# Overview of band gap, effective hole mass and effective electron mass for crystals of space group R3

For 12 crystals of space group R3, the table lists band gap, effective hole mass and effective electron mass. These are calculated values, obtained with PBEsol in VASP.

```
crystal,band gap (eV),hole mass (mₑ),electron mass (mₑ)
Li2TaVS6,0.4,0.588,0.491
ZnPbBi2O6,1.7,2.622,2.541
BaSr2Al3Si3H3,0.5,0.766,0.256
ScAl2GaS6,1.4,0.922,0.481
Ga5InP6,1.2,0.243,0.157
ScAl2GaSe6,0.7,0.779,0.365
MnIn2CdCl6,1.7,1.455,1.452
CaZn5O6,1.1,0.611,0.200
Lu4ScAl2GaO12,3.8,1.753,0.440
MgHfCdGeO6,3.0,2.052,0.326
ScGa5N6,2.2,0.535,0.211
LiHf2BiO6,3.1,2.241,0.618
```

If you compare two crystals, the one with the larger effective electron mass usually has the larger effective hole mass as well. Take Li2TaVS6 and MgHfCdGeO6, which do not fit: the effective electron mass of Li2TaVS6 is larger (0.491 mₑ, against 0.326 mₑ for MgHfCdGeO6), whilst its effective hole mass is smaller (0.588 mₑ, against 2.052 mₑ). The effective electron mass ranges from 0.157 mₑ for Ga5InP6 up to 2.541 mₑ for ZnPbBi2O6.